### Overview of effective electron mass and minimum direct gap for crystals of three elements

I've put the effective electron mass and minimum direct gap of 8 crystals of three elements into the table below. The figures come from BLYP calculations run in VASP. I should mention that the crystal structures were relaxed beforehand with PBEsol, not with the method used here. The mean atomic mass follows from the formula alone and needs no calculation of this kind.

| crystal | structure | mean atomic mass (u) | electron mass (mₑ) | minimum direct gap (eV) |
|---|---|---|---|---|
| Cs2SiF6 | Fm-3m | 45.32 | 0.510 | 7.4 |
| Cs2GeF6 | Fm-3m | 50.27 | 0.647 | 6.4 |
| Cs2SnF6 | Fm-3m | 55.39 | 0.732 | 5.8 |
| Li5BrCl4 | R-3m | 25.64 | 0.469 | 5.4 |
| Si3CO8 | P3m1 | 18.69 | 0.609 | 5.1 |
| ZrSi3O8 | P3m1 | 25.29 | 0.707 | 4.6 |
| ZrHf3O8 | P-4m2 | 62.89 | 0.979 | 4.4 |
| Al5AsP4 | R3m | 33.37 | 0.346 | 2.4 |

There is no obvious link between the minimum direct gap and the mean atomic mass here. Cs2SiF6 has the largest minimum direct gap in the table, at 7.4 eV, and Al5AsP4 the smallest, at 2.4 eV.